Below are the change in volume per atom, substitution energy and distance to the site's neighbours of 9 point defects in crystals that contain silicon. They come from SevenNet-0 calculations in SevenNet 0.13.0.

```
crystal    crystal structure                                                                defect  change in volume (%)  substitution energy (eV)  mean distance to neighbours (Å)
Si2GeSnO8                 Pm                                            Ta-doped, cell of 48 atoms                 -0.46                     -3.90                           2.0005
BaPdSiGe2               I4mm                                            Sn-doped, cell of 25 atoms                  1.66                      0.03                           2.7649
SiGe             zinc blende                                            As-doped, cell of 32 atoms                  0.03                      0.03                           2.4350
Si2N2O                Cmc2_1                                             F-doped, cell of 30 atoms                  1.01                      1.70                           1.8424
NiSi2                 I4/mmm  Al-doped, −0.75% biaxial strain in the (001) plane, cell of 24 atoms                  3.24                      2.25                           2.5118
CoNiSi4               P4/mmm                                            Ag-doped, cell of 24 atoms                  3.89                      2.62                           2.5516
SnSiO4                  P2_1                                            Cl-doped, cell of 24 atoms                  5.79                      2.77                           2.2305
SiGe3O8                 C2/m                                            Bi-doped, cell of 36 atoms                  4.49                      3.91                           2.1316
Si2GeO6                   C2                                            Ga-doped, cell of 36 atoms                  1.44                      4.94                           1.8354
```

In most cases, a higher substitution energy goes with a larger change in volume per atom. Compare Ga-doped Si2GeO6 with Ag-doped CoNiSi4. The substitution energy of Ga-doped Si2GeO6 is higher, at 4.94 eV against 2.62 eV. But its change in volume per atom is smaller, at 1.44 % against 3.89 %. The 5 crystals that contain germanium have a mean change in volume per atom of 1.43 %. The others have a mean of 3.48 %. The change in volume per atom ranges from -0.46 % for Ta-doped Si2GeSnO8 to 5.79 % for Cl-doped SnSiO4.

All defects are neutral. Their energies refer to atoms exchanged with the pure elements.